The mean nearest-neighbour distance and surface energy of films that contain nickel compared

Here we look at 16 films that contain nickel. Their mean nearest-neighbour distance and surface energy, given in the table, come from calculations with SevenNet-l3i5 carried out in SevenNet.

```
crystal         crystal structure    film  mean nearest-neighbour distance (Å)  surface energy (J/m²)
Ni3Bi4(001)                  C2/m  16.6 Å                                2.669                    0.4
Fe3Ni(110)                  Fm-3m   4.0 Å                                2.344                    1.4
NiGe(001)                    Pnma  11.7 Å                                2.364                    1.0
NiP2(001)                    C2/c   9.7 Å                                2.175                    1.0
CoNiPd2(110)                 Pmm2   8.5 Å                                2.506                    1.3
CoNiRuGe6(110)               Imm2  13.1 Å                                2.418                    0.7
LaNiBN(100)                P4/nmm   7.4 Å                                1.858                    1.3
NiCuAgSn(100)              Pmn2_1   6.5 Å                                2.637                    1.0
Al3NiCu(11-20)               P3m1   6.1 Å                                2.441                    1.3
NiS(11-20)              NiAs type   3.4 Å                                2.215                   -0.1
FeNi3B4(010)                 Amm2   7.1 Å                                1.906                    2.2
NiPtRu2(010)                 C2/m   8.1 Å                                2.517                    2.1
HfCoNiSi2(100)              I-4m2   7.4 Å                                2.342                    1.9
MnAl2Ni(110)               P4/mmm   7.9 Å                                2.501                    1.7
CoNi3(0001)              P6_3/mmc   6.0 Å                                2.460                    2.2
HfNi2Si(001)                 Pmma   6.0 Å                                2.415                    2.2
```

The mean nearest-neighbour distance ranges from 1.858 Å for LaNiBN(100) up to 2.669 Å for Ni3Bi4(001). The mean nearest-neighbour distance does not follow the surface energy in any obvious way here.